VASP 6.6.1 was used with LAK to calculate the density of states near the Fermi level and density of the 10 crystals of space group P6/mmm tabulated below.

```
crystal,DOS within 0.2 eV of the Fermi level (states/eV per atom),density (g/cm³)
LaIr5,1.234,16.5
SrGa2,0.414,4.7
NaPt3B,0.284,13.4
ScNbB4,0.154,5.1
Hf4Al3,0.337,9.7
TiNbB4,0.246,5.6
LaPt5,0.664,15.8
ScB2,0.273,3.6
NaAlPt3,0.293,11.8
BaPt5,0.624,15.1
```

In most cases, the entries with a higher density of states near the Fermi level are also those with a higher density. The trend does not hold for SrGa2 and NaPt3B. Although SrGa2 has the higher density of states near the Fermi level of the two (0.414 states/eV per atom versus 0.284 states/eV per atom), its density of 4.7 g/cm³ is lower than that of NaPt3B (13.4 g/cm³). Taking only the 4 crystals that contain boron, the mean density of states near the Fermi level comes to 0.239 states/eV per atom. The other crystals give a mean of 0.594 states/eV per atom. LaIr5 has the highest density of states near the Fermi level of all entries, at 1.234 states/eV per atom. At the other end is ScNbB4, with 0.154 states/eV per atom.